## Data brief on crystals that contain copper: density of states near the Fermi level and formation energy

I ran PBEsol calculations in GPAW 26.7.0 on 10 crystals that contain copper, and the table below collects their density of states near the Fermi level and formation energy. The mean atomic mass is not a calculated result. It follows directly from the formula.

| crystal | structure | mean atomic mass (u) | DOS within 0.2 eV of the Fermi level (states/eV per atom) | formation energy (eV/atom) |
|---|---|---|---|---|
| CoCuAg | Imm2 | 76.8 | 1.38 | 0.356 |
| Nb3AlCuMo3 | R3 | 82.1 | 1.03 | -0.050 |
| HfCu | Cm | 121.0 | 0.85 | -0.139 |
| NiCu2PbS4 | I-4 | 65.2 | 0.69 | -0.286 |
| AlCo3Cu4 | P3m1 | 57.2 | 0.61 | 0.077 |
| Sr2CuAsO6 | Fm-3m | 41.0 | 0.56 | -1.794 |
| Cu2AuAsS4 | P-42m | 65.9 | 0.41 | -0.106 |
| MgZn2CuO4 | P3m1 | 35.3 | 0.41 | -1.471 |
| Cu2AgSb | F-43m | 89.2 | 0.33 | 0.227 |
| CuAg5Ge2 | Pmm2 | 93.5 | 0.26 | 0.071 |

The highest density of states near the Fermi level in the table belongs to CoCuAg, at 1.38 states/eV per atom, and the lowest to CuAg5Ge2, at 0.26 states/eV per atom. Across this table, knowing the formation energy says little about the density of states near the Fermi level.

I cannot tell from these calculations whether all the crystals listed can be made. Some of them exist only on paper.